**Calculated maximum gap near the Fermi level and maximum atomic spin moment of gallium-doped crystals**

Listed here are 8 gallium-doped crystals together with their maximum gap near the Fermi level and maximum atomic spin moment, as calculated in GPAW at the HSE06@PBE level. Structural relaxation was carried out separately, with PBEsol, before these values were calculated.

```
crystal	crystal structure	defect	max. gap near the Fermi level (eV)	max. spin moment of an atom (μB)
BeF2	P6_222	Ga-doped, cell of 27 atoms	5.26	0.361
PbF2	Immm	Ga-doped, +1.6% biaxial strain in the (110) plane, cell of 24 atoms	2.58	0.347
Cs3ZnBr5	I4/mcm	Ga-doped, cell of 36 atoms	2.52	0.263
SnC3O8	C2	Ga-doped, cell of 24 atoms	2.29	0.223
KMgF3	cubic perovskite	Ga-doped, cell of 40 atoms	5.97	0.404
Si3GeO8	P-4	Ga-doped, cell of 24 atoms	4.51	0.268
SiGe2SnO8	C2	Ga-doped, cell of 24 atoms	2.84	0.263
SiO2	P1	Ga-doped, cell of 24 atoms	6.24	0.155
```

The maximum gap near the Fermi level and the maximum atomic spin moment do not appear to be related in any consistent way here. Of the crystals listed, Ga-doped KMgF3 has the largest maximum atomic spin moment (0.404 μB) and Ga-doped SiO2 the smallest (0.155 μB).